# Mean nearest-neighbour distance, Fermi velocity and density of states near the Fermi level of crystals of space group Pmm2

Calculations with r2SCAN in GPAW 26.7.0 were carried out for 9 crystals of space group Pmm2. The table lists the resulting mean nearest-neighbour distance, Fermi velocity and density of states near the Fermi level. The mean atomic mass listed was obtained from the formula of each crystal.

| crystal | mean nearest-neighbour distance (Å) | mean Fermi velocity (×10⁵ m/s) | mean atomic mass (u) | DOS within 0.2 eV of the Fermi level (states/eV per atom) |
|---|---|---|---|---|
| Ti2CN | 2.173 | 2.54 | 30 | 0.638 |
| TiAl3 | 2.787 | 4.84 | 32 | 0.612 |
| ZrSiSnC | 2.183 | 3.92 | 63 | 0.637 |
| CrWN2 | 2.101 | 3.35 | 66 | 0.623 |
| WMoC2 | 2.190 | 5.05 | 76 | 0.174 |
| Fe2NiPt | 2.578 | 4.03 | 91 | 0.627 |
| TaGeSnC | 2.247 | 4.78 | 96 | 0.485 |
| PtRu3 | 2.666 | 3.99 | 125 | 1.051 |
| HgSnTeSe | 2.843 | 7.24 | 131 | 0.180 |

The largest mean nearest-neighbour distance in the table belonged to HgSnTeSe, at 2.843 Å, and the smallest to CrWN2, at 2.101 Å. A higher Fermi velocity mostly went together with a larger mean nearest-neighbour distance. WMoC2 and PtRu3 went against this trend. WMoC2 had the higher Fermi velocity of the two (5.05 ×10⁵ m/s against 3.99 ×10⁵ m/s), yet its mean nearest-neighbour distance was smaller: 2.190 Å against 2.666 Å. ZrSiSnC and PtRu3 had nearly the same Fermi velocity (3.92 ×10⁵ m/s and 3.99 ×10⁵ m/s) but clearly different mean nearest-neighbour distance: 2.183 Å against 2.666 Å.